For 10 films that contain sulfur, the surface energy, band gap and work function were calculated with PBEsol, using VASP 6.6.1, and are collected in the table.

| crystal | crystal structure | film | surface energy (J/m²) | band gap (eV) | work function (eV) |
|---|---|---|---|---|---|
| CoNiS2(10-10) | P-3m1 | 8.7 Å | 0.7 | 0.0 | 5.3 |
| LiNiSO(11-20) | P3m1 | 6.0 Å | 0.5 | 0.0 | 5.0 |
| PdS(11-20) | NiAs type | 9.0 Å | 0.6 | 0.0 | 5.2 |
| Cr3S4(001) | C2/m | 10.4 Å | 1.6 | 0.0 | 5.0 |
| Nb2SnS(010) | Imm2 | 7.1 Å | 1.8 | 0.0 | 4.3 |
| CdS(110) | rock salt | 13.4 Å | 0.7 | 0.0 | 5.1 |
| KNbS2(11-20) | P6_3/mmc | 8.5 Å | 1.1 | 0.0 | 2.7 |
| Ta2CS(11-20) | R-3m | 8.1 Å | 2.3 | 0.0 | 4.1 |
| TaSnS2(11-20) | P6_3/mmc | 6.6 Å | 1.2 | 0.0 | 4.2 |
| NbVS4(010) | Cmmm | 16.6 Å | 0.4 | 0.0 | 5.4 |

The highest surface energy in the table is found for Ta2CS(11-20) (2.3 J/m²), the lowest for NbVS4(010) (0.4 J/m²). In general, the work function is smaller where the surface energy is higher. An exception is seen for Nb2SnS(010) and KNbS2(11-20): Nb2SnS(010) has the higher surface energy of the two (1.8 J/m² against 1.1 J/m²), yet its work function is larger (4.3 eV against 2.7 eV).